In this table you will find 8 crystals of space group C2/m. I computed their density and mean nearest-neighbour distance with r2SCAN, running the unnamed code. One column differs from the others: the mean atomic mass is given by the formula, not by the calculations.

| crystal | density (g/cm³) | mean atomic mass (u) | mean nearest-neighbour distance (Å) |
|---|---|---|---|
| CdPbS2 | 6.8 | 96 | 2.7152 |
| Sc2GaIn2N5 | 6.6 | 46 | 2.2068 |
| NiAu3 | 16.9 | 162 | 2.6827 |
| TiNb2N3 | 7.4 | 46 | 2.1307 |
| Co8B3C | 7.9 | 43 | 1.9164 |
| Ni3Sn2Bi2 | 10.2 | 119 | 2.6423 |
| MgAl3B8 | 3.1 | 16 | 1.9466 |
| Zr3Ti4N7 | 6.3 | 40 | 2.1491 |

- If we sort the table by density, MgAl3B8 comes at one end with 3.1 g/cm³ and NiAu3 at the other with 16.9 g/cm³.
- Broadly, I see density and mean atomic mass rising and falling together here, in the sense that a higher density tends to come with a higher mean atomic mass.
- Not every pair fits. For Co8B3C and CdPbS2 the density is 7.9 g/cm³ and 6.8 g/cm³, the mean atomic mass 43 u and 96 u, so Co8B3C has the lower mean atomic mass in spite of its higher density.
- For CdPbS2 the mean atomic mass is larger than for Co8B3C, yet the density is lower. I attribute this to the larger volume per atom of CdPbS2: 23.5 Å³, compared with 9.1 Å³.